The following 11 crystals that contain bismuth were calculated with RPBE. The program was GPAW 26.7.0. The table shows their Fermi velocities. The structures used here come from an earlier relaxation with PBEsol. The column for mean atomic mass is taken from the formula alone, not from the calculations.

```
crystal   structure  mean Fermi velocity (×10⁵ m/s)  mean atomic mass (u)
CoCuAgBi       P3m1                             2.6                 109.8
AuBiTe2        P3m1                             4.4                 165.3
AuBiSe2        P3m1                             4.5                 141.0
AuBiS2         P3m1                             5.3                 117.5
Cu2AgBi       F-43m                             7.5                 111.0
CuAgPdBi       P3m1                             7.6                 121.7
CuAgAuBi       P3m1                             7.8                 144.3
PdBi      NiAs type                             8.6                 157.7
InAgBi         Imm2                             9.3                 143.9
TlBi      CsCl type                            11.7                 206.7
PbBi      rock salt                            12.9                 208.1
```

The Fermi velocity spans a range from 2.6 ×10⁵ m/s for CoCuAgBi to 12.9 ×10⁵ m/s for PbBi. On the whole, the mean atomic mass is higher where the Fermi velocity is higher. This is a tendency, not a law. Compare CuAgPdBi and AuBiTe2. The Fermi velocity of CuAgPdBi is higher, at 7.6 ×10⁵ m/s against 4.4 ×10⁵ m/s. Yet its mean atomic mass is lower: 121.7 u against 165.3 u. Another exception appears when Cu2AgBi is compared with AuBiSe2. Cu2AgBi has a higher Fermi velocity (7.5 ×10⁵ m/s against 4.5 ×10⁵ m/s). Its mean atomic mass is still lower (111.0 u against 141.0 u).